**Point defects in crystals that contain phosphorus: calculated defect formation energy and density of states near the Fermi level**

Calculated values of the defect formation energy and density of states near the Fermi level are reported here for 12 point defects in crystals that contain phosphorus. All calculations were carried out in VASP 6.6.1 at the PBEsol level.

```json
[
  {"crystal": "ScP", "crystal structure": "rock salt", "defect": "Sc interstitial, cell of 33 atoms", "defect formation energy (eV)": 6.48, "DOS within 0.4 eV of the Fermi level (states/eV per atom)": 0.23},
  {"crystal": "Nb2AsP", "crystal structure": "Imm2", "defect": "Nb vacancy (next to 2 As and 4 P), −0.75% biaxial strain in the (001) plane, cell of 35 atoms", "defect formation energy (eV)": 4.36, "DOS within 0.4 eV of the Fermi level (states/eV per atom)": 0.44},
  {"crystal": "Ni2P", "crystal structure": "P-62m", "defect": "P-on-Ni antisite (11-fold site), cell of 27 atoms", "defect formation energy (eV)": 4.15, "DOS within 0.4 eV of the Fermi level (states/eV per atom)": 0.53},
  {"crystal": "WMoAsP3", "crystal structure": "Cm", "defect": "P vacancy (next to 1 P), cell of 35 atoms", "defect formation energy (eV)": 3.39, "DOS within 0.4 eV of the Fermi level (states/eV per atom)": 0.35},
  {"crystal": "TiCu4As2P2", "crystal structure": "P4/mmm", "defect": "Ti vacancy, cell of 35 atoms", "defect formation energy (eV)": 3.15, "DOS within 0.4 eV of the Fermi level (states/eV per atom)": 0.40},
  {"crystal": "InP", "crystal structure": "rock salt", "defect": "In vacancy, cell of 31 atoms", "defect formation energy (eV)": 2.04, "DOS within 0.4 eV of the Fermi level (states/eV per atom)": 0.53},
  {"crystal": "LiFeP", "crystal structure": "P4/nmm", "defect": "Fe vacancy, cell of 23 atoms", "defect formation energy (eV)": 1.74, "DOS within 0.4 eV of the Fermi level (states/eV per atom)": 0.47},
  {"crystal": "Ga6AsP2N3", "crystal structure": "Cm", "defect": "Ga vacancy (site 1 of 6), cell of 23 atoms", "defect formation energy (eV)": 1.70, "DOS within 0.4 eV of the Fermi level (states/eV per atom)": 0.21},
  {"crystal": "SrZrNi4P4", "crystal structure": "C2/m", "defect": "Ni-on-P antisite (site 1 of 2), cell of 30 atoms", "defect formation energy (eV)": 1.67, "DOS within 0.4 eV of the Fermi level (states/eV per atom)": 0.47},
  {"crystal": "Li2Fe2AsP", "crystal structure": "Cmm2", "defect": "Fe-on-Li antisite (next to 1 As, 4 Fe and 4 P), +1% biaxial strain in the (110) plane, cell of 24 atoms", "defect formation energy (eV)": 1.44, "DOS within 0.4 eV of the Fermi level (states/eV per atom)": 0.62},
  {"crystal": "MoP", "crystal structure": "WC type", "defect": "Mo vacancy, +2.4% biaxial strain in the (0001) plane, cell of 35 atoms", "defect formation energy (eV)": 1.00, "DOS within 0.4 eV of the Fermi level (states/eV per atom)": 0.44},
  {"crystal": "Y2PCl3", "crystal structure": "P4/mmm", "defect": "Cl interstitial, cell of 25 atoms", "defect formation energy (eV)": -0.39, "DOS within 0.4 eV of the Fermi level (states/eV per atom)": 0.15}
]
```

The lowest defect formation energy was calculated for the Cl interstitial in Y2PCl3 and the highest for the Sc interstitial in ScP, with values of -0.39 eV and 6.48 eV respectively. No clear relation between the density of states near the Fermi level and the defect formation energy is seen in this table.